# Point defects in crystals that contain nitrogen: maximum gap near the Fermi level and maximum atomic spin moment

This section looks at 11 point defects in crystals that contain nitrogen. For each of them, the maximum gap near the Fermi level and maximum atomic spin moment were calculated with HSE06, using the unnamed plane-wave code. A separate method, PBEsol, was used to relax the crystal structures before these calculations were made.

<table>
<tr><th>crystal</th><th>crystal structure</th><th>defect</th><th>max. gap near the Fermi level (eV)</th><th>max. spin moment of an atom (μB)</th></tr>
<tr><td>MgZnSi2N4</td><td>Pc</td><td>Mg vacancy, cell of 31 atoms</td><td>3.58</td><td>0.467</td></tr>
<tr><td>BN</td><td>wurtzite</td><td>N interstitial, cell of 37 atoms</td><td>3.00</td><td>0.331</td></tr>
<tr><td>GaN</td><td>wurtzite</td><td>Se-doped, cell of 36 atoms</td><td>1.34</td><td>0.377</td></tr>
<tr><td>TiSi2Ge3N8</td><td>Pm</td><td>S-doped, cell of 42 atoms</td><td>1.99</td><td>0.391</td></tr>
<tr><td>B6PN5</td><td>P31m</td><td>N interstitial, cell of 37 atoms</td><td>2.30</td><td>0.260</td></tr>
<tr><td>AlGaIn2N4</td><td>P2_1</td><td>Fe-doped, cell of 32 atoms</td><td>1.92</td><td>3.727</td></tr>
<tr><td>ScAlN2</td><td>P3m1</td><td>C-doped, cell of 36 atoms</td><td>3.11</td><td>0.446</td></tr>
<tr><td>MgGeN2</td><td>R-3m</td><td>far pair of C dopants, cell of 28 atoms</td><td>2.64</td><td>0.305</td></tr>
<tr><td>ScAl2N3</td><td>P6_3mc</td><td>Fe-doped, cell of 36 atoms</td><td>2.90</td><td>3.624</td></tr>
<tr><td>Sc2Ga5InN8</td><td>P-42m</td><td>N interstitial, cell of 33 atoms</td><td>2.06</td><td>0.213</td></tr>
<tr><td>LaN3O6</td><td>R3m</td><td>16.7% C</td><td>2.87</td><td>0.175</td></tr>
</table>

The maximum gap near the Fermi level ranges from 1.34 eV for Se-doped GaN up to 3.58 eV for the Mg vacancy in MgZnSi2N4. Knowing the maximum gap near the Fermi level of a crystal here does not say much about its maximum atomic spin moment. The mean maximum gap near the Fermi level is 1.77 eV for the 3 crystals that contain gallium and 2.80 eV for the others. With 2.90 eV and 2.87 eV, Fe-doped ScAl2N3 and LaN3O6 with 16.7% C are very close in maximum gap near the Fermi level. Their maximum atomic spin moment, however, is 3.624 μB for Fe-doped ScAl2N3 and 0.175 μB for LaN3O6 with 16.7% C.